The following table contains calculated volume per atom, shear modulus and Poisson's ratio for 8 crystals that contain caesium. The calculations used r2SCAN as implemented in GPAW.

```
crystal             structure  volume per atom (Å³)  shear modulus (GPa)  Poisson's ratio
CsBr                 P6_3/mmc                 60.92                  2.2             0.39
Cs3Bi                   Fm-3m                 51.52                  4.8             0.30
CsNa2Bi               Heusler                 34.58                  8.6             0.28
CsGeBr3      cubic perovskite                 34.22                 15.2             0.26
CsCdBr3      cubic perovskite                 34.05                 14.3             0.29
Cs2AgAsBr6              Fm-3m                 33.06                 11.9             0.31
Cs2Li2Br3Cl              P4mm                 32.52                  7.1             0.32
CsGeCl3      cubic perovskite                 28.96                 17.7             0.26
```

In general, the volume per atom is smaller where the shear modulus is higher. CsGeBr3 departs from this tendency: its shear modulus is higher than that of Cs2Li2Br3Cl (15.2 GPa against 7.1 GPa), yet its volume per atom is larger (34.22 Å³ against 32.52 Å³). The volume per atom is largest for CsBr, at 60.92 Å³, and smallest for CsGeCl3, at 28.96 Å³.